## Calculated longitudinal speed of sound, minimum optical phonon frequency, transverse speed of sound and minimum direct gap of crystals of space group Pm

For 15 crystals of space group Pm, the longitudinal speed of sound, minimum optical phonon frequency, transverse speed of sound and minimum direct gap were calculated with PBEsol. The calculations were performed with VASP 6.6.1, and the results are collected in the table.

```
crystal      longitudinal speed of sound (km/s)  min. optical phonon at Γ (cm⁻¹)  transverse speed of sound (km/s)  minimum direct gap (eV)
MgBe3O4                                    10.1                              221                             5.494                     5.45
Al2B2PN3                                   10.5                              187                             5.895                     1.53
GaAl3N4                                     9.4                              171                             5.382                     3.45
Al5GaN6                                     9.7                              153                             5.578                     3.13
YAl2GaN4                                    7.4                              118                             3.776                     2.67
Si7PbC8                                     9.4                               90                             5.789                     0.92
ScAlIn2N4                                   6.5                               90                             3.290                     0.98
YGaIn2N4                                    5.7                               83                             2.766                     0.74
Hf5GeN8                                     4.8                               72                             2.296                     1.38
AlGa2In3P6                                  5.5                               54                             3.069                     1.11
Al8SbAs7                                    5.6                               52                             3.101                     1.17
Al3GaSb2As2                                 4.9                               48                             2.784                     0.30
Na2Sb2TeSe3                                 3.6                               45                             2.044                     0.96
Al3GaSb4                                    4.5                               42                             2.513                     0.50
ZnCd3Se4                                    3.7                               33                             1.751                     0.59
```

The longitudinal speed of sound is highest for Al2B2PN3 (10.5 km/s) and lowest for Na2Sb2TeSe3 (3.6 km/s). Where the longitudinal speed of sound is higher, the transverse speed of sound is mostly higher too.

Counter to this tendency, the transverse speed of sound of MgBe3O4 (5.494 km/s) is lower than that of Si7PbC8 (5.789 km/s), even though the longitudinal speed of sound of MgBe3O4 is higher (10.1 km/s vs 9.4 km/s). A further exception is found for YGaIn2N4 and AlGa2In3P6: YGaIn2N4 has the higher longitudinal speed of sound of the two (5.7 km/s against 5.5 km/s), yet its transverse speed of sound (2.766 km/s) is lower than that of AlGa2In3P6 (3.069 km/s). The mean longitudinal speed of sound amounts to 4.7 km/s for the 4 crystals that contain antimony and to 7.5 km/s for all other crystals in the table.